# Calculated band gap and formation energy for crystals that contain sulfur

This table gives 11 crystals that contain sulfur with their band gap and formation energy, calculated in GPAW 26.7.0 with LDA.

\begin{tabular}{lrrr}
\hline
crystal & structure & band gap (eV) & formation energy (eV/atom) \\
\hline
SiS2O6 & P2\_1/c & 5.15 & -1.902 \\
Ta3Pb3Se4S2 & P321 & 0.00 & -0.823 \\
WSeS & P-3m1 & 0.67 & -0.820 \\
CsHgSbS3 & Cmc2\_1 & 1.17 & -0.634 \\
TaSn4SeS9 & P3m1 & 0.00 & -0.605 \\
CdSn2Se2S & P3m1 & 0.00 & -0.461 \\
AgW3S3 & P6\_3/m & 0.00 & -0.347 \\
GePbS3 & Cm & 0.00 & -0.319 \\
GaS & zinc blende & 0.00 & -0.255 \\
MnCdSb2S2 & Pm & 0.00 & -0.253 \\
GeS & zinc blende & 0.00 & 0.029 \\
\hline
\end{tabular}

On the whole, band gap runs against formation energy: the higher the formation energy, the smaller the band gap, with exceptions. One exception: the formation energy of CsHgSbS3 is higher than that of Ta3Pb3Se4S2, −0.634 eV/atom against −0.823 eV/atom, yet its band gap, 1.17 eV, is larger than 0.00 eV.